### Table of mean nearest-neighbour distance and density for crystals that contain lanthanum

Calculations with SevenNet-0 in SevenNet 0.13.0 supplied the mean nearest-neighbour distance and density shown below for 16 crystals that contain lanthanum. The mean atomic mass is not a calculated result but follows directly from the formula.

<table>
<tr><th>crystal</th><th>mean atomic mass (u)</th><th>mean nearest-neighbour distance (Å)</th><th>density (g/cm³)</th></tr>
<tr><td>La3Ti2AlO9 (P-3m1)</td><td>45.6</td><td>2.078</td><td>6.34</td></tr>
<tr><td>KLaNb2O6 (P4/mmm)</td><td>46.0</td><td>2.200</td><td>5.59</td></tr>
<tr><td>LaNbO4 (I4_1/a)</td><td>49.3</td><td>1.998</td><td>5.64</td></tr>
<tr><td>LaScAg2O4 (P2/c)</td><td>58.0</td><td>2.136</td><td>5.70</td></tr>
<tr><td>LaSO (Cmce)</td><td>62.3</td><td>2.298</td><td>5.27</td></tr>
<tr><td>La2ZrCuS6 (Fm-3m)</td><td>62.5</td><td>2.556</td><td>4.71</td></tr>
<tr><td>LaAlSi (I4_1md)</td><td>64.7</td><td>2.729</td><td>4.69</td></tr>
<tr><td>Ba2LaTaO6 (Amm2)</td><td>69.1</td><td>2.161</td><td>6.31</td></tr>
<tr><td>La2Zn17 (R-3m)</td><td>73.1</td><td>2.683</td><td>7.15</td></tr>
<tr><td>LaFeSi (P4/nmm)</td><td>74.3</td><td>2.561</td><td>6.15</td></tr>
<tr><td>LaCu5 (P6/mmm)</td><td>76.1</td><td>2.613</td><td>8.00</td></tr>
<tr><td>LaAuO2 (R-3m)</td><td>92.0</td><td>2.137</td><td>7.74</td></tr>
<tr><td>LaAs (NiAs type)</td><td>106.9</td><td>3.114</td><td>5.91</td></tr>
<tr><td>La4Bi2O3 (P-6m2)</td><td>113.5</td><td>2.613</td><td>7.07</td></tr>
<tr><td>LaPd (Cmcm)</td><td>122.7</td><td>3.047</td><td>7.84</td></tr>
<tr><td>LaSn2 (Cmmm)</td><td>125.4</td><td>3.241</td><td>7.09</td></tr>
</table>

A higher mean atomic mass generally goes with a larger mean nearest-neighbour distance in this table, with some exceptions. One exception is LaAuO2: its mean atomic mass of 92.0 u is higher than the 64.7 u of LaAlSi, but its mean nearest-neighbour distance, 2.137 Å, is smaller than that of LaAlSi, 2.729 Å.